# Computed minimum direct gap, density and refractive index at 193 nm for crystals of two elements

The table collects HSE06 results from VASP for the minimum direct gap, density and refractive index at 193 nm of 14 crystals of two elements.

| crystal | structure | minimum direct gap (eV) | density (g/cm³) | refractive index at 193 nm |
|---|---|---|---|---|
| PbTe | NiAs type | 0.501 | 7.909 | 0.820 |
| NaO | P4_2/mnm | 4.012 | 2.125 | 1.494 |
| Mg2C3 | Pnnm | 3.546 | 2.246 | 1.682 |
| LiO | P4_2/mnm | 5.906 | 1.962 | 1.695 |
| MgO | rock salt | 6.564 | 3.616 | 1.883 |
| GaAs | wurtzite | 1.341 | 5.254 | 1.939 |
| TeO2 | P4_12_12 | 4.212 | 5.843 | 1.992 |
| BaO | NiAs type | 3.868 | 6.239 | 2.330 |
| SiN2 | Pa-3 | 7.462 | 4.317 | 2.480 |
| GaN | zinc blende | 3.057 | 6.115 | 2.642 |
| FeSi | P2_13 | 1.525 | 6.622 | 2.727 |
| BeS | P4_2/mnm | 4.944 | 2.281 | 3.284 |
| SiC | zinc blende | 5.768 | 3.243 | 3.577 |
| SiC | P3m1 | 3.899 | 3.244 | 3.616 |

Knowing the refractive index at 193 nm of a crystal here says little about its minimum direct gap.